Calculations with GLLB-SC in GPAW gave the effective hole mass and band gap shown below for 8 crystals that contain zirconium. The crystal structures were relaxed beforehand with a different method, r2SCAN. The mean atomic mass is not a calculated result. It follows from the chemical formula.

| crystal | hole mass (mₑ) | mean atomic mass (u) | band gap (eV) |
|---|---|---|---|
| ZrSi3O8 (C2/m) | 1.7 | 25.29 | 6.1 |
| ZrTiPb2O6 (P4mm) | 0.6 | 64.95 | 3.3 |
| Zr2TeS3 (C2) | 1.5 | 67.70 | 2.5 |
| ZrWO5 (Pm) | 2.2 | 50.72 | 2.2 |
| ZrSnSe4 (I-4) | 0.9 | 87.64 | 2.0 |
| ZrSO (P4/nmm) | 0.5 | 46.43 | 1.8 |
| ZrSi7C8 (P3m1) | 0.4 | 23.99 | 1.5 |
| ZrHfSe4 (P2_1/m) | 0.5 | 97.60 | 1.4 |

ZrSi3O8 has the largest band gap in the table, 6.1 eV, and ZrHfSe4 the smallest, 1.4 eV. As a rule, the effective hole mass is larger for the crystals whose band gap is larger. Compare ZrTiPb2O6 and ZrWO5. The band gap is 3.3 eV for ZrTiPb2O6 and 2.2 eV for ZrWO5, and the effective hole mass is 0.6 mₑ for ZrTiPb2O6 and 2.2 mₑ for ZrWO5. The crystal with the larger band gap thus has the smaller effective hole mass, against the tendency. Mean band gap: 3.4 eV for the 4 crystals that contain oxygen, 1.9 eV for the rest.